### Maximum shift of a host atom and outward shift of the neighbours across point defects in crystals that contain zirconium

We calculated maximum shift of a host atom and outward shift of the neighbours for 12 point defects in crystals that contain zirconium with SevenNet-l3i5+D3(BJ), using SevenNet 0.13.0. The table gives the results.

```
crystal,crystal structure,defect,max. shift of a host atom (Å),mean outward shift of neighbours (Å)
Zr3GeO8,I-42m,"O vacancy (4-fold site), cell of 23 atoms",0.31,-0.3
ZrHfPb2O6,R3m,"Hf-on-Pb antisite (site 1 of 2), cell of 30 atoms",0.17,-0.2
ZrHfO4,I4_1/a,"O vacancy, cell of 23 atoms",0.15,-0.1
ZrSnSe4,P-3m1,"Sn vacancy, cell of 23 atoms",1.05,0.0
ZrTiPb2O6,Cm,"O vacancy (next to 1 Ti and 1 Zr), cell of 29 atoms",0.68,0.0
ZrHf3O8,Pmmm,"O vacancy (site 4 of 4), cell of 23 atoms",0.07,0.0
ZrHf2S6,R-3,"Zr-on-Hf antisite, cell of 36 atoms",0.03,0.0
Zr3Se4S2,P-3m1,"Se-on-S antisite, cell of 36 atoms",0.05,0.0
BaZrO3,cubic perovskite,"O vacancy, cell of 39 atoms",0.08,0.0
ZrHfTi2O8,Cm,"O vacancy (site 2 of 8), cell of 35 atoms",0.29,0.1
ZrTiSe2S2,P3m1,"S vacancy (next to 3 Zr), −3% biaxial strain in the (0001) plane, cell of 23 atoms",0.06,0.1
ZrHf2TiO8,Pm,"Hf vacancy (site 1 of 2), cell of 23 atoms",0.46,0.2
```

In this set, the outward shift of the neighbours does not follow the maximum shift of a host atom in any clear way. The Sn vacancy in ZrSnSe4 has the largest maximum shift of a host atom in the table, 1.05 Å. The smallest maximum shift of a host atom, 0.03 Å, belongs to the Zr-on-Hf antisite in ZrHf2S6.